# Ionisation energy and electron affinity of films with (11-20) faces that contain oxygen

This section looks at 10 films with (11-20) faces that contain oxygen. For each of them, the ionisation energy and electron affinity were calculated with PBE+D3, using CP2K. The crystal structures used here had been relaxed beforehand with a different method, PBE.

```
crystal           crystal structure                   film  ionisation energy (eV)  electron affinity (eV)
RbLaO2(11-20)                  R-3m                  7.5 Å                    3.15                    1.09
LaLuO3(11-20)                  P3m1                  3.8 Å                    4.44                    1.54
La2SO2(11-20)                 P-3m1                 10.2 Å                    4.02                    1.61
Al2O3(11-20)                   R-3c                  7.2 Å                    7.02                    3.88
Zn6Cd2S7O(11-20)                  –  8 Å, O at the surface                    5.97                    4.03
InCuO2(11-20)                  R-3m                 10.1 Å                    4.57                    4.52
ZnAlInO4(11-20)                 R3m                  4.9 Å                    5.76                    4.53
MgZn3O4(11-20)                 R-3m                  7.6 Å                    4.90                    4.75
AlInO3(11-20)                   R3c                  7.8 Å                    6.67                    4.98
ZnGeO3(11-20)                   R3c                  7.6 Å                    7.18                    5.73
```

The electron affinity and the ionisation energy seem to follow each other: in most cases, a crystal with a larger electron affinity also has a higher ionisation energy. MgZn3O4(11-20) departs from this tendency: its electron affinity is larger than that of Al2O3(11-20) (4.75 eV against 3.88 eV), yet its ionisation energy is lower (4.90 eV against 7.02 eV). For the crystals that contain lanthanum, 3 in total, the mean ionisation energy is 3.87 eV. For the rest it is 6.01 eV.